**Minimum direct gap and electron affinity of films with (001) faces from calculation**

Below are 6 films with (001) faces. Their minimum direct gap and electron affinity come from rSCAN calculations carried out in VASP. Before these calculations, the crystal structures had been relaxed with r2SCAN.

```
crystal,crystal structure,film,minimum direct gap (eV),electron affinity (eV)
CdCl2(001),Pnnm,3.9 Å,3.98,4.3
AgReO4(001),I4_1/a,11.6 Å,2.37,5.2
CsAg2I3(001),–,"12 Å, Ag at the surface",1.26,5.5
NaH(001),rock salt,21.5 Å,4.18,0.8
KHgSe(001),C2/m,14.5 Å,1.19,2.4
CsK2I3(001),–,"12 Å, K at the surface",4.13,1.9
```

The largest minimum direct gap belongs to NaH(001), at 4.18 eV. The smallest belongs to KHgSe(001), at 1.19 eV. Crystals with a larger electron affinity mostly have a smaller minimum direct gap. AgReO4(001) and KHgSe(001) go against this tendency: AgReO4(001) has the larger electron affinity (5.2 eV against 2.4 eV), yet its minimum direct gap, 2.37 eV, is larger than that of KHgSe(001), 1.19 eV.